Effective hole mass, mean nearest-neighbour distance and formation energy across a set of crystals that contain zinc

Using SIESTA with PBEsol, the effective hole mass, mean nearest-neighbour distance and formation energy were calculated for 10 crystals that contain zinc, and the results are collected in the table below.

| crystal | structure | hole mass (mₑ) | mean nearest-neighbour distance (Å) | formation energy (eV/atom) |
|---|---|---|---|---|
| ZnCd3Te2Se2 | Pm | 0.2 | 2.6138 | −0.421 |
| MgZnCd2Se4 | P3m1 | 0.3 | 2.5686 | −0.725 |
| Zn5Te4Se | I-4 | 0.2 | 2.5593 | −0.326 |
| Mg3Zn2CdSe6 | P3m1 | 0.4 | 2.5294 | −0.894 |
| Zn3CdSe4 | R3m | 0.3 | 2.4778 | −0.567 |
| Zn6SeS5 | P3m1 | 0.4 | 2.3417 | −0.775 |
| ZnCdSnO4 | Pmc2_1 | 2.5 | 2.1131 | −1.449 |
| MgZn3Cd2O6 | R3 | 0.4 | 2.0051 | −1.534 |
| Mg2Zn3CdO6 | R3 | 0.7 | 1.9909 | −1.827 |
| ScZnAlO4 | Imma | 0.9 | 1.9616 | −2.970 |

When the crystals are compared, those with a higher formation energy usually show a smaller effective hole mass, though there may be exceptions. ZnCdSnO4 departs from this tendency: its formation energy is higher than that of Mg2Zn3CdO6 (−1.449 eV/atom against −1.827 eV/atom), yet its effective hole mass is larger (2.5 mₑ against 0.7 mₑ). The formation energy ranges from −2.970 eV/atom for ScZnAlO4 up to −0.326 eV/atom for Zn5Te4Se. The mean formation energy is −0.618 eV/atom for the 6 crystals that contain selenium and −1.945 eV/atom for the others.